### Crystals that contain oxygen and their minimum direct gaps

Listed below are 6 crystals that contain oxygen together with their minimum direct gaps. These values were obtained from calculations with HSE06 performed in VASP. The atomic positions and cell shapes were taken from an earlier relaxation with r2SCAN+D3(BJ). Unlike the other columns, the mean atomic mass was derived from the formula of each crystal rather than calculated.

| crystal | mean atomic mass (u) | minimum direct gap (eV) |
|---|---|---|
| OsO4 (C2/c) | 50.8 | 4.468 |
| PbO (P4/nmm) | 111.6 | 3.245 |
| HgO (P3_121) | 108.3 | 2.416 |
| In2CdSnO6 (P-3m1) | 55.7 | 0.732 |
| Ga2CdSnO6 (P-3m1) | 46.7 | 0.667 |
| ZnGa2SiO6 (P-6m2) | 32.9 | 0.311 |

The minimum direct gap ranged from 0.311 eV for ZnGa2SiO6 to 4.468 eV for OsO4. In most cases, a larger minimum direct gap was accompanied by a higher mean atomic mass. A comparison of OsO4 and HgO gave a contrary result: OsO4 had a larger minimum direct gap (4.468 eV, against 2.416 eV for HgO), but its mean atomic mass was lower (50.8 u, against 108.3 u).

The calculations themselves did not show that all the crystals were attainable, and some were known only as theoretical structures.